This table covers 21 crystals that contain zirconium. Its columns hold the minimum direct gaps, which we obtain from PBE0 calculations in VASP 6.6.1. All structures here are relaxed beforehand with PBEsol. The mean atomic mass does not come from the calculations. It follows from the formula.

```
crystal            structure  minimum direct gap (eV)  mean atomic mass (u)
Zr2AuBiO6             P4/mmm                      2.2                    68
ZrTiPb2O6               Amm2                      4.0                    65
ZrHf3O8                P-4m2                      6.9                    63
BaSrZrHfO6              Pmmm                      5.8                    59
ZrHfO4                 P-4m2                      6.8                    56
ZrSnO3      cubic perovskite                      3.4                    52
Ba2ZrTiO6              Fm-3m                      4.6                    51
ZrTiSn2O6                R3m                      4.0                    47
Zr3N4                  I-43d                      3.4                    47
KLaZr2O6                Amm2                      5.9                    46
Zr3N2O3                 Cmcm                      5.0                    44
ZrO2                I4_1/amd                      6.6                    41
ZrO2                P4_2/nmc                      6.6                    41
ZrO2                P4_2/mnm                      6.0                    41
ZrGeO4                 I-4m2                      5.9                    38
ZrTiZn2O6                 R3                      5.3                    37
ZrTiO4                 I-4m2                      4.7                    34
ZrTiO4                 P-4m2                      4.8                    34
Zr2TiSiO8               Cmm2                      4.5                    32
ZrSiO4                  Pmmm                      3.9                    31
Mg2ZrTiO6             P4/mmm                      3.2                    28
```

We see no clear link between the mean atomic mass and the minimum direct gap here. We find the largest minimum direct gap for ZrHf3O8, at 6.9 eV, and the smallest minimum direct gap for Zr2AuBiO6, at 2.2 eV. These calculations do not show which of the crystals can actually be made, and some are known only on paper.